This table covers 10 point defects in crystals that contain indium and gives maximum gap near the Fermi level and maximum atomic spin moment for each. The values come from HSE06 calculations run in VASP. Before these calculations, each structure was relaxed with PBEsol.

```
crystal     crystal structure                                                                      defect  max. gap near the Fermi level (eV)  max. spin moment of an atom (μB)
AlGa2In3P6                 Pm                                  Ga vacancy (site 2 of 2), cell of 23 atoms                                1.31                              0.23
In5As2P3                  R3m                                  In vacancy (site 3 of 5), cell of 29 atoms                                0.41                              0.14
Al5InAs6                   Cm                                  Al vacancy (site 4 of 5), cell of 35 atoms                                1.41                              0.15
GaInSe2                     –                                                               25% Cd, sheet                                1.37                              0.14
GaIn5S6                     –                                           Ge-doped, sheet, cell of 36 atoms                                2.10                              0.12
In3As2P                 I-4m2  As interstitial, −1.5% biaxial strain in the (001) plane, cell of 31 atoms                                0.47                              0.24
AlInO3               P6_3/mmc                                                Al vacancy, cell of 29 atoms                                2.82                              0.63
Ga2In3N5                  R3m                                  In vacancy (site 1 of 3), cell of 29 atoms                                0.37                              0.57
AlGaIn2O6               P-6m2                                                In vacancy, cell of 29 atoms                                2.52                              0.35
GaIn5As2N4               P31m                                                  Si-doped, cell of 36 atoms                                0.32                              0.21
```

The largest maximum atomic spin moment belongs to the Al vacancy in AlInO3 (0.63 μB), and the smallest maximum atomic spin moment to Ge-doped GaIn5S6 (0.12 μB). Across these rows, maximum atomic spin moment and maximum gap near the Fermi level vary without a clear pattern.